The following table gives the density and volume per atom of 16 crystals of two elements, as calculated with PBEsol in VASP. The column for the mean atomic mass was determined by the formula of each compound, not by the calculations.

```
crystal	structure	mean atomic mass (u)	density (g/cm³)	volume per atom (Å³)
MgO2	Pa-3	18.77	3.31	9.4
Si2Ge	Pm	42.93	3.61	19.8
LuF3	ReO3 type	57.99	4.96	19.4
Si2Sn	Pm	58.29	3.98	24.3
Co2Ge	P6_3/mmc	63.50	9.51	11.1
NaGe5	P-42_1m	64.36	5.24	20.4
CrSe	zinc blende	65.48	4.65	23.4
Co3Ag	Cu3Au type	71.17	9.87	12.0
Zr3Al	Cu3Au type	75.16	6.15	20.3
LiPd7	Fm-3m	93.99	10.98	14.2
In3Fe	P4_2/mnm	100.08	8.14	20.4
InMo3	Fm-3m	100.67	10.20	16.4
Ge11Pb3	R3m	101.47	6.37	26.4
Ta2Se5	Pmmn	108.11	5.79	31.0
TiTa	P3m1	114.41	10.93	17.4
Pt2Ge3	Pnma	121.61	11.65	17.3
```

Of the crystals in the table, Pt2Ge3 had the highest density, at 11.65 g/cm³, and MgO2 the lowest, at 3.31 g/cm³. Crystals with a higher density generally also had a higher mean atomic mass. A comparison of Co3Ag and Ta2Se5 gave a contrary result: Co3Ag had a higher density (9.87 g/cm³, against 5.79 g/cm³ for Ta2Se5), but its mean atomic mass was lower (71.17 u, against 108.11 u). The heavier atoms of Ta2Se5 were outweighed by the space they occupied, 31.0 Å³ per atom against 12.0 Å³ for Co3Ag, and this made Ta2Se5 the less dense crystal.